For 13 crystals that contain aluminium, the minimum direct gaps given here come from LDA calculations run in Quantum ESPRESSO. Structures used here come from an earlier relaxation with PBEsol. Unlike the other columns, the mean atomic mass follows directly from the formula.

| crystal | minimum direct gap (eV) | mean atomic mass (u) |
|---|---|---|
| AlGa2N3 (P-3m1) | 2.433 | 35 |
| Al4C3 (R-3m) | 1.996 | 21 |
| Al4GaP5 (R3m) | 1.994 | 33 |
| AlGa2N3 (Imm2) | 2.494 | 35 |
| Sc2AlN3 (P-3m1) | 1.732 | 26 |
| Al3P2N (Imm2) | 0.262 | 26 |
| GaAlAs2 (R3m) | 0.780 | 62 |
| Al5GaP6 (Cm) | 1.812 | 33 |
| Ba3NbAlO7 (I4mm) | 0.590 | 54 |
| AlGa2N3 (Immm) | 1.298 | 35 |
| La2YAlO6 (R-3) | 4.355 | 49 |
| AlBPN (R3m) | 1.600 | 21 |
| ScAlN2 (P4/mmm) | 0.582 | 25 |

The minimum direct gaps span 0.262 eV (Al3P2N) to 4.355 eV (La2YAlO6). Sorting by mean atomic mass does not bring the minimum direct gaps into any clear order. Not every crystal listed here has necessarily been made. Some are known only from calculations, which cannot show whether synthesis is possible.